## Results for crystals that contain selenium: density and formation energy

For 12 crystals that contain selenium, density and formation energy were calculated with r2SCAN in the unnamed code and are given in the table. The calculations did not settle whether all of these crystals can be made, and some have never been made.

| crystal | structure | density (g/cm³) | formation energy (eV/atom) |
|---|---|---|---|
| Pt4GeSe5 | R-3m | 11.1 | −0.07 |
| GeBiSbSe4 | I-4m2 | 6.3 | −0.18 |
| Pb2SeS3 | Fmm2 | 6.6 | −0.41 |
| GeSnPb2Se4 | P4/mmm | 7.0 | −0.43 |
| Zn6TeSeS4 | P3m1 | 4.7 | −0.85 |
| Ta2Se5 | Cmmm | 6.3 | −0.48 |
| Ga2CuPSe2 | I-4m2 | 5.1 | −0.55 |
| Zr3HfSi4Se2S2 | I4mm | 6.0 | −1.25 |
| SrGeSe3 | R32 | 4.7 | −0.78 |
| Lu3Sc5Se | P-62m | 6.2 | −0.41 |
| GaCuTeSe | P4/mmm | 6.9 | −0.18 |
| KNaTa2Se6 | P4/mmm | 5.7 | −0.84 |

A tendency showed between formation energy and density: the two mostly rose together. GeBiSbSe4 and GeSnPb2Se4 did not fit the tendency. GeBiSbSe4 had the higher formation energy, −0.18 eV/atom against −0.43 eV/atom, and still the lower density, 6.3 g/cm³ against 7.0 g/cm³.